Young's modulus, elastic constant C11, elastic constant C33 and transverse speed of sound of crystals of three elements

For 13 crystals of three elements, the table reports the Young's modulus, elastic constant C11, elastic constant C33 and transverse speed of sound, computed at the SevenNet-l3i5 level in SevenNet.

```
crystal              Young's modulus (GPa)  C11 (GPa)  C33 (GPa)  transverse speed of sound (km/s)
LiTlAg2 (I4/mmm)                        33       62.7         67                              1.13
Ge2TeS3 (R-3m)                          46       62.0         88                              1.95
HfGeSe4 (I4_1/a)                        60      102.8        106                              1.82
MnCrSe2 (P4/mmm)                        63       77.0         87                              2.09
Ga5InAs6 (P31m)                         71       93.4        102                              2.33
Ge2SnS3 (P-3m1)                         75       95.7         79                              2.52
AlIn4P5 (R3m)                           94      117.2        120                              2.97
MnAlSn (P4/nmm)                        102      134.5        161                              2.51
AlCoAg (R3m)                           106      168.3        251                              2.33
Zr5AgSn3 (P6_3/mcm)                    107      171.9        176                              2.28
ZrCrN2 (P-6)                           115      325.0        423                              2.50
MgSnN2 (P3m1)                          134      189.7        175                              3.25
Sc4AlN5 (I4/mmm)                       341      399.8        373                              5.77
```

The Young's modulus ranges from 33 GPa for LiTlAg2 to 341 GPa for Sc4AlN5. As a tendency, the Young's modulus is higher for crystals whose elastic constant C11 is higher. The tendency does not hold for HfGeSe4 and Ga5InAs6. Although the elastic constant C11 of HfGeSe4 is higher (102.8 GPa compared with 93.4 GPa), its Young's modulus, 60 GPa, is lower than that of Ga5InAs6, 71 GPa.